## Outward shift of the neighbours and maximum atomic spin moment across point defects in crystals that contain hafnium

We calculate the outward shift of the neighbours and maximum atomic spin moment of 7 point defects in crystals that contain hafnium with PBE, running GPAW 26.7.0, and collect the results in this table.

```
crystal    crystal structure                                              defect  mean outward shift of neighbours (Å)  max. spin moment of an atom (μB)
Cs2HfI6                Fm-3m                        Cs vacancy, cell of 35 atoms                                  0.04                              0.02
HfFe2            cubic Laves                 Hf-on-Fe antisite, cell of 24 atoms                                  0.07                              1.88
Hf2GeSnO8               Cmm2          Hf vacancy (site 2 of 2), cell of 23 atoms                                  0.12                              0.46
ZrHf3O8                I-42m          Hf vacancy (site 2 of 2), cell of 23 atoms                                  0.13                              0.40
HfO2                       –                 Hf vacancy, sheet, cell of 35 atoms                                  0.21                              0.28
HfMnBe24                C2/m  Hf-on-Be antisite (site 6 of 10), cell of 26 atoms                                  0.25                              1.69
HfSiO4                  Cmmm                        Si vacancy, cell of 23 atoms                                  0.34                              0.34
```

The table's largest maximum atomic spin moment belongs to the Hf-on-Fe antisite in HfFe2 (1.88 μB), its smallest to the Cs vacancy in Cs2HfI6 (0.02 μB). The outward shift of the neighbours varies without any clear dependence on the maximum atomic spin moment.